The table lists the maximum shift of a host atom, defect formation energy and outward shift of the neighbours of 18 lithium vacancies. All values were calculated with MACE-MPA-0 in MACE 0.3.16.

| crystal | crystal structure | defect | max. shift of a host atom (Å) | defect formation energy (eV) | mean outward shift of neighbours (Å) |
|---|---|---|---|---|---|
| Li5Sn2 | R-3m | Li vacancy (next to 5 Li and 3 Sn), cell of 27 atoms | 0.31 | 0.36 | -0.2 |
| Li5TaO5 | C2/m | Li vacancy (site 1 of 3), cell of 32 atoms | 0.22 | 3.56 | 0.1 |
| Li16Nb2N8O | R-3 | Li vacancy (next to 5 Li and 4 N), cell of 26 atoms | 0.29 | 1.60 | -0.1 |
| Li2O | R-3m | Li vacancy, +1.6% biaxial strain in the (111) plane, cell of 23 atoms | 0.20 | -0.02 | 0.1 |
| Li2ZrTeO6 | R3 | Li vacancy (site 1 of 2), cell of 39 atoms | 0.23 | 3.79 | 0.1 |
| Li3Au | Fm-3m | Li vacancy (next to 8 Li), cell of 31 atoms | 0.18 | -0.14 | -0.2 |
| Li2NbBiO6 | R3 | Li vacancy (site 2 of 2), cell of 39 atoms | 0.18 | 4.46 | 0.1 |
| LiCu3 | I4/mmm | Li vacancy, cell of 31 atoms | 0.05 | 1.08 | 0.0 |
| LiZn3 | P6_3/mmc | Li vacancy, cell of 23 atoms | 0.05 | 0.37 | 0.0 |
| Li5PCl2 | P2/m | Li vacancy (site 3 of 5), cell of 31 atoms | 1.25 | 1.23 | -0.2 |
| Li3Sb | Cu3Au type | Li vacancy (site 1 of 2), cell of 31 atoms | 0.09 | 1.00 | 0.0 |
| LiGa4Ru | P4/mmm | Li vacancy, cell of 23 atoms | 0.08 | 0.91 | -0.1 |
| Li14P2N6O3 | P-3 | Li vacancy (9-fold site), cell of 24 atoms | 0.36 | 0.84 | -0.1 |
| CaLiSb | P4/nmm | Li vacancy, +1% biaxial strain in the (001) plane, cell of 23 atoms | 0.13 | 1.31 | 0.0 |
| Li5SbO5 | C2/m | Li vacancy (site 1 of 3), cell of 43 atoms | 0.24 | 3.18 | 0.1 |
| Li2CO3 | C2/c | Li vacancy, cell of 35 atoms | 0.24 | 3.87 | 0.2 |
| RbLi6BiO6 | R-3m | Li vacancy, cell of 27 atoms | 0.19 | 3.58 | 0.1 |
| LiYZrHf | P3m1 | Li vacancy, cell of 35 atoms | 0.10 | 1.02 | 0.0 |

No consistent relation between the defect formation energy and the maximum shift of a host atom appears in this set. The defects have no charge, and the pure elements serve as the source and sink of atoms.